## Calculated density and minimum direct gap for crystals of space group Pbcn

Listed below are the density and minimum direct gap of 8 crystals of space group Pbcn, as calculated with r2SCAN in the unnamed plane-wave code.

\begin{tabular}{lrr}
\hline
crystal & density (g/cm³) & minimum direct gap (eV) \\
\hline
MgH2 & 1.5 & 4.427 \\
ZnS2O5 & 3.5 & 3.840 \\
ZnSe2O5 & 4.7 & 3.514 \\
ZnTe2O5 & 5.7 & 2.717 \\
BiVO4 & 6.7 & 2.860 \\
BiPO4 & 6.9 & 3.867 \\
WO3 & 7.2 & 1.906 \\
TaAlO4 & 7.5 & 3.961 \\
\hline
\end{tabular}

The minimum direct gap does not follow the density in any clear way in this set. Each step down the group in ZnS2O5 3.5 g/cm³, ZnSe2O5 4.7 g/cm³, ZnTe2O5 5.7 g/cm³ gives a larger value of the density.